Data set on crystals that contain copper: density, mean nearest-neighbour distance, Fermi velocity and density of states near the Fermi level

Calculated values of density, mean nearest-neighbour distance, Fermi velocity and density of states near the Fermi level are given for 8 crystals that contain copper. All calculations were carried out in the unnamed code at the r2SCAN level.

<table>
<tr><th>crystal</th><th>structure</th><th>density (g/cm³)</th><th>mean nearest-neighbour distance (Å)</th><th>mean Fermi velocity (×10⁵ m/s)</th><th>DOS within 0.2 eV of the Fermi level (states/eV per atom)</th></tr>
<tr><td>AlCu</td><td>P4/nmm</td><td>5.668</td><td>2.531</td><td>9.3</td><td>0.229</td></tr>
<tr><td>GaCu2</td><td>I4/mmm</td><td>8.706</td><td>2.535</td><td>11.2</td><td>0.239</td></tr>
<tr><td>AlCu2Mo</td><td>P4/mmm</td><td>7.942</td><td>2.548</td><td>6.8</td><td>0.268</td></tr>
<tr><td>CuAu</td><td>WC type</td><td>14.549</td><td>2.690</td><td>11.8</td><td>0.285</td></tr>
<tr><td>Cu2AuSn</td><td>P3m1</td><td>10.939</td><td>2.595</td><td>9.4</td><td>0.351</td></tr>
<tr><td>TaAlCu2</td><td>P4mm</td><td>10.051</td><td>2.557</td><td>6.0</td><td>0.370</td></tr>
<tr><td>Ta2CuRu</td><td>Cmmm</td><td>14.286</td><td>2.747</td><td>5.0</td><td>0.636</td></tr>
<tr><td>Cu3Rh</td><td>Cmmm</td><td>10.012</td><td>2.572</td><td>4.1</td><td>0.683</td></tr>
</table>

When the crystals are compared in pairs, the one with the higher density of states near the Fermi level usually has the lower Fermi velocity. A counterexample is CuAu, whose density of states near the Fermi level (0.285 states/eV per atom) is higher than that of AlCu (0.229 states/eV per atom) but whose Fermi velocity (11.8 ×10⁵ m/s) is higher than the value for AlCu (9.3 ×10⁵ m/s). Of the crystals listed, CuAu has the highest Fermi velocity, 11.8 ×10⁵ m/s, and Cu3Rh has the lowest Fermi velocity, 4.1 ×10⁵ m/s.